Crystals that contain zirconium: minimum optical phonon frequency and shear modulus

This file holds minimum optical phonon frequency and shear modulus for 12 crystals that contain zirconium. The values come from PET-OMat-S calculations run in UPET 0.3.1.

| crystal | min. optical phonon at Γ (cm⁻¹) | shear modulus (GPa) |
|---|---|---|
| ZrVSi2 (Pmn2_1) | 161.0 | 93.3 |
| Zr2NbCN2 (Immm) | 157.3 | 146.8 |
| Li2ZrMoO6 (R3) | 145.3 | 61.0 |
| Zr3Ru2WSi3 (Amm2) | 125.9 | 90.2 |
| ZrTaNb2Si8 (C222) | 113.5 | 117.5 |
| Zr2Co2BiSb (R3m) | 111.4 | 74.7 |
| ZrHfCo4Si4 (Cmmm) | 97.8 | 98.7 |
| ZrTa2W3C6 (Cm) | 57.8 | 171.4 |
| Zr3HfN4 (P-6m2) | 53.1 | 140.1 |
| ScZrPt4 (F-43m) | -59.7 | 89.9 |
| ScZrIr4 (F-43m) | -62.4 | 105.7 |
| Zr4Pt7Ge6 (Im-3m) | -87.0 | 24.1 |

Knowing the minimum optical phonon frequency of a crystal here does not help predict its shear modulus. Mean minimum optical phonon frequency: 124.5 cm⁻¹ for the 4 crystals that contain silicon, 39.5 cm⁻¹ for the others. Among these crystals, the minimum optical phonon frequency of ZrVSi2 is highest, at 161.0 cm⁻¹. The minimum optical phonon frequency of Zr4Pt7Ge6 is lowest, at -87.0 cm⁻¹.

Read negative phonon frequencies as imaginary ones. They mean that the structure is not stable in the form listed.